Elastic constant C12, Poisson's ratio, longitudinal speed of sound and transverse speed of sound for a set of crystals that contain lithium

Listed below are 12 crystals that contain lithium, each with its elastic constant C12, Poisson's ratio, longitudinal speed of sound and transverse speed of sound, all calculated with PET-OMAD-S+D3(BJ) as implemented in UPET. Calculations such as these do not indicate whether all of the crystals can be made. Certain of them exist solely on paper.

| crystal | structure | C12 (GPa) | Poisson's ratio | longitudinal speed of sound (km/s) | transverse speed of sound (km/s) |
|---|---|---|---|---|---|
| NaLi2As | Heusler | 24.9 | 0.1827 | 5.2 | 3.23 |
| LiBr | rock salt | 14.6 | 0.2063 | 4.0 | 2.41 |
| Li2NbBiO6 | R3 | 79.5 | 0.2327 | 4.9 | 2.89 |
| NaLiCl2 | P4/mmm | 26.4 | 0.2358 | 5.2 | 3.06 |
| LiTaO3 | P4/mbm | 126.0 | 0.2390 | 6.5 | 3.81 |
| LiAlSi2N4 | I-4 | 120.3 | 0.2452 | 10.4 | 6.04 |
| Li2VBiO6 | R3 | 89.3 | 0.2660 | 4.9 | 2.76 |
| Li2BiPO6 | R3 | 103.3 | 0.2777 | 4.9 | 2.73 |
| Li2BiAsO6 | R3 | 95.6 | 0.2970 | 4.7 | 2.51 |
| LiGaSe2 | P-3m1 | 52.4 | 0.3030 | 4.0 | 2.14 |
| Li2BiSbO6 | R3 | 90.0 | 0.3249 | 4.3 | 2.21 |
| LiInCd2Se4 | I-42m | 38.6 | 0.3632 | 3.4 | 1.59 |

The table shows a broad inverse tendency: where the transverse speed of sound is higher, the Poisson's ratio is usually lower. One departure concerns LiAlSi2N4 and LiBr. With a transverse speed of sound of 6.04 km/s, LiAlSi2N4 exceeds LiBr (2.41 km/s), while its Poisson's ratio, at 0.2452, is higher than that of LiBr, at 0.2063.

The comparison of LiTaO3 with Li2NbBiO6 likewise departs from the trend. Here LiTaO3 exhibits the higher transverse speed of sound (3.81 km/s versus 2.89 km/s), yet its Poisson's ratio of 0.2390 is higher than the 0.2327 found for Li2NbBiO6. In the series Li2BiPO6 0.2777, Li2BiAsO6 0.2970, Li2BiSbO6 0.3249, a single element is replaced by the next one down its group, and the Poisson's ratio rises at each step. The Poisson's ratio is highest for LiInCd2Se4, at 0.3632, and lowest for NaLi2As, at 0.1827.